## Calculated band gap, volume per atom and formation energy of crystals that contain gallium

For 9 crystals that contain gallium, the band gap, volume per atom and formation energy were calculated with WC using SIESTA. The results are given in the table. The mean atomic mass is not a calculated result but follows directly from the chemical formula.

| crystal | structure | band gap (eV) | volume per atom (Å³) | mean atomic mass (u) | formation energy (eV/atom) |
|---|---|---|---|---|---|
| GaInSb2 | F-43m | 0.00 | 32.171 | 107.0 | -0.08 |
| AlGaAu | half-Heusler | 0.00 | 18.618 | 97.9 | -0.31 |
| Ga5Sb2As3 | Imm2 | 0.00 | 25.387 | 81.7 | -0.23 |
| Ga5Sb2P3 | R3m | 0.00 | 23.842 | 68.5 | -0.21 |
| BaGaCuP2 | I-4m2 | 0.00 | 19.933 | 66.5 | -0.65 |
| Ga3As2P | Pmn2_1 | 0.74 | 22.199 | 65.0 | -0.34 |
| GaAgO2 | P3m1 | 0.00 | 13.431 | 52.4 | -0.95 |
| Al3GaFe2 | C2 | 0.17 | 12.719 | 43.7 | -0.27 |
| KNaGa2O4 | P-1 | 2.90 | 11.485 | 33.2 | -1.95 |

GaInSb2 has the largest volume per atom of all entries, 32.171 Å³, while KNaGa2O4 has the smallest volume per atom, 11.485 Å³. Crystals with a higher mean atomic mass tend to have a larger volume per atom, although not without exception. Although the mean atomic mass of AlGaAu (97.9 u) is higher than that of Ga5Sb2P3 (68.5 u), the volume per atom of AlGaAu (18.618 Å³) is smaller than that of Ga5Sb2P3 (23.842 Å³). A mean volume per atom of 27.133 Å³ is found for the 3 crystals that contain antimony, and one of 16.398 Å³ for the rest.